# Densities of states near the Fermi level of crystals that contain hafnium

This table gathers calculated values of densities of states near the Fermi level for 14 crystals that contain hafnium. The calculations used PBE and were run in FLEUR. All structures had been relaxed with PBEsol before these calculations. We list the mean atomic mass for reference. It follows from the formula.

| crystal | DOS within 0.2 eV of the Fermi level (states/eV per atom) | mean atomic mass (u) |
|---|---|---|
| HfTiSi2 (Pmn2_1) | 0.27 | 70.63 |
| HfMoSi4 (P4/mmm) | 0.27 | 64.46 |
| HfTa3C4 (Pm-3m) | 0.28 | 96.17 |
| Hf5CN4 (R-3m) | 0.30 | 96.05 |
| Hf3TiN4 (R-3m) | 0.31 | 79.92 |
| HfMoCN (P3m1) | 0.36 | 75.11 |
| ZrHf2TiN4 (P2/m) | 0.38 | 69.01 |
| HfW2N3 (P-3m1) | 0.39 | 98.03 |
| Hf2N (rutile) | 0.42 | 123.66 |
| ZrHf3N2 (Amm2) | 0.43 | 109.12 |
| Hf2RuC (P6_3/mmc) | 0.62 | 117.52 |
| HfPt (CsCl type) | 0.79 | 186.79 |
| Zr3Hf2Ga (P-6m2) | 0.87 | 116.73 |
| ZrHf2Al (Pmm2) | 0.88 | 118.80 |

The mean density of states near the Fermi level comes to 0.64 states/eV per atom across the 4 crystals that contain zirconium, and to 0.40 states/eV per atom across the others. As a general tendency, the mean atomic mass is higher in crystals whose density of states near the Fermi level is higher. For ZrHf2TiN4 and HfTa3C4 the pattern is reversed: ZrHf2TiN4 leads in density of states near the Fermi level (0.38 states/eV per atom against 0.28 states/eV per atom), yet its mean atomic mass is lower (69.01 u against 96.17 u).